Calculated effective hole mass and electronic permittivity for crystals that contain niobium

This table gives calculated values of the effective hole mass and electronic permittivity for 9 crystals that contain niobium, obtained with r2SCAN in the unnamed code.

| crystal | hole mass (mₑ) | electronic relative permittivity |
|---|---|---|
| Na3LiNb4O12 (C2) | 3.344 | 3.66 |
| Y3NbO7 (Pnma) | 2.946 | 4.39 |
| MgTaNbO6 (P-42_1m) | 1.962 | 5.04 |
| Li2TaNbO6 (R3) | 1.865 | 4.80 |
| Y2TaNbO8 (C2) | 1.818 | 4.39 |
| Rb2KTaNb2O9 (P3m1) | 1.698 | 4.80 |
| NbAlO4 (Pbcn) | 1.482 | 5.02 |
| TaNbH2O6 (R-3) | 0.772 | 6.53 |
| Na3NbSe4 (I-43m) | 0.678 | 5.60 |

Crystals with a larger effective hole mass tend to have a lower electronic permittivity. Compare MgTaNbO6 (effective hole mass 1.962 mₑ, electronic permittivity 5.04) with Rb2KTaNb2O9 (effective hole mass 1.698 mₑ, electronic permittivity 4.80). The effective hole mass is larger for MgTaNbO6, but the electronic permittivity is higher, contrary to the tendency. No crystal in the table exceeds the electronic permittivity of TaNbH2O6, which is 6.53, and none falls below that of Na3LiNb4O12, which is 3.66.